### Point defects in crystals that contain iodine: maximum shift of a host atom and gap between filled and empty levels

The table below lists the maximum shift of a host atom and gap between filled and empty levels of 8 point defects in crystals that contain iodine, all calculated with PBE+D3(BJ) in Quantum ESPRESSO 7.5.

```
crystal    crystal structure                                             defect  max. shift of a host atom (Å)  gap between filled and empty levels (eV)
ZnI2O6                    P3                  Li interstitial, cell of 28 atoms                            2.0                                     0.000
BiI                     C2/m                  Bi interstitial, cell of 25 atoms                            1.5                                     0.000
CdHg3I8                P-42m         I vacancy (next to 2 Hg), cell of 23 atoms                            0.5                                     0.000
Pb2I3Cl                 P3m1                   H interstitial, cell of 37 atoms                            0.3                                     0.188
Pb2I3Br                 P3m1                       Br vacancy, cell of 23 atoms                            0.3                                     0.232
CdPbI4                  P3m1                Cd-on-Pb antisite, cell of 24 atoms                            0.2                                     1.942
PbI2                  P6_3mc         Pb vacancy (site 1 of 2), cell of 35 atoms                            0.2                                     0.000
SnPbI2Br2                R3m  Br-on-I antisite (next to 3 Sn), cell of 24 atoms                            0.1                                     2.060
```

The mean gap between filled and empty levels is 0.884 eV among the 5 crystals that contain lead and 0.000 eV among the remaining ones. Going up in maximum shift of a host atom, the gap between filled and empty levels mostly goes down: a larger maximum shift of a host atom tends to come with a smaller gap between filled and empty levels. The H interstitial in Pb2I3Cl and the Pb vacancy in PbI2 go against it. The maximum shift of a host atom of the H interstitial in Pb2I3Cl is larger than that of the Pb vacancy in PbI2 (0.3 Å and 0.2 Å), but the gap between filled and empty levels of the H interstitial in Pb2I3Cl is larger: 0.188 eV compared with 0.000 eV.